The table lists elastic constant C44, Debye temperature and bulk modulus for 10 crystals of space group F-43m that contain cobalt, all computed with PET-OMat-S in UPET.

```
crystal    C44 (GPa)  elastic Debye temperature (K)  bulk modulus (GPa)
AlCo4Mo        102.7                         464.89                 207
CrCoIrPb        73.5                         253.45                 148
ZnCr4CoO8       97.3                         603.37                 171
Fe2CoPb         70.4                         277.95                 116
HfInFeCo        94.1                         378.04                 153
MgTi4CoO8       68.3                         558.59                 145
AlCo4W         113.0                         444.16                 223
Fe2CoGe        121.9                         458.56                 199
Fe2CoSn        102.2                         381.91                 143
MgCr4CoO8       97.7                         629.81                 168
```

Crystals with a higher bulk modulus mostly have a higher elastic constant C44 too. An exception: HfInFeCo has a higher bulk modulus than Fe2CoSn (153 GPa, 143 GPa), and still its elastic constant C44 is lower (94.1 GPa, 102.2 GPa). With almost equal bulk modulus (145 GPa and 143 GPa), MgTi4CoO8 and Fe2CoSn still differ clearly in elastic constant C44 (68.3 GPa and 102.2 GPa). The bulk modulus ranges from 116 GPa for Fe2CoPb to 223 GPa for AlCo4W. Down the group, the bulk modulus goes down step by step (Fe2CoGe 199 GPa, Fe2CoSn 143 GPa, Fe2CoPb 116 GPa).